Crystals that contain carbon: transverse speed of sound, formation energy and Poisson's ratio

We calculated transverse speed of sound, formation energy and Poisson's ratio for 10 crystals that contain carbon with HSE06, using the unnamed plane-wave code. The table gives the results.

```
crystal       structure  transverse speed of sound (km/s)  formation energy (eV/atom)  Poisson's ratio
ZrTaC2            P-3m1                             4.593                       -0.89             0.20
Ti2VC3            P-3m1                             6.539                       -0.89             0.20
Ti2VC3             Immm                             6.511                       -0.88             0.20
Ti6AlSnC2         Fm-3m                             4.118                       -0.68             0.28
Mg2C       antifluorite                             5.911                        0.21             0.16
ZrTa2SiC4          P3m1                             2.754                       -0.06             0.35
Zr2VC3            P-3m1                             5.432                       -0.76             0.21
Zn2Ni6C           Fm-3m                             3.128                       -0.15             0.31
HfV3C4            Pm-3m                             5.200                       -0.51             0.21
Ta6CN2            P-31m                             3.083                       -0.94             0.29
```

In this set, the formation energy does not follow the transverse speed of sound in any clear way.